## Volume per atom, formation energy and density of states near the Fermi level of crystals of space group P6_3/mmc

With PBE in SIESTA, the volume per atom, formation energy and density of states near the Fermi level were calculated for 11 crystals of space group P6_3/mmc. The table collects the results. PBE usually gives volumes slightly larger than measured, and so densities slightly too low.

| crystal | volume per atom (Å³) | formation energy (eV/atom) | DOS within 0.2 eV of the Fermi level (states/eV per atom) |
|---|---|---|---|
| Ca2Ge | 27.0 | -0.629 | 0.093 |
| Zr2SnC | 18.3 | -0.858 | 0.409 |
| Ta2Sn | 19.3 | 0.218 | 0.819 |
| TaRu3 | 14.9 | -0.188 | 1.289 |
| WN | 10.3 | -0.382 | 0.316 |
| TaPbS2 | 22.4 | -0.945 | 0.338 |
| CuAgSi | 15.2 | 0.187 | 0.315 |
| InCu2 | 15.7 | 0.103 | 0.203 |
| BaTaS3 | 23.9 | -1.631 | 0.305 |
| TaSnS2 | 21.4 | -0.928 | 0.307 |
| NbP | 19.5 | -0.591 | 0.518 |

As a tendency, volume per atom drops as formation energy grows. Entries with a higher formation energy generally show a smaller volume per atom. Against this tendency, Ta2Sn has a higher formation energy than WN (0.218 eV/atom against -0.382 eV/atom) but a larger volume per atom (19.3 Å³ against 10.3 Å³).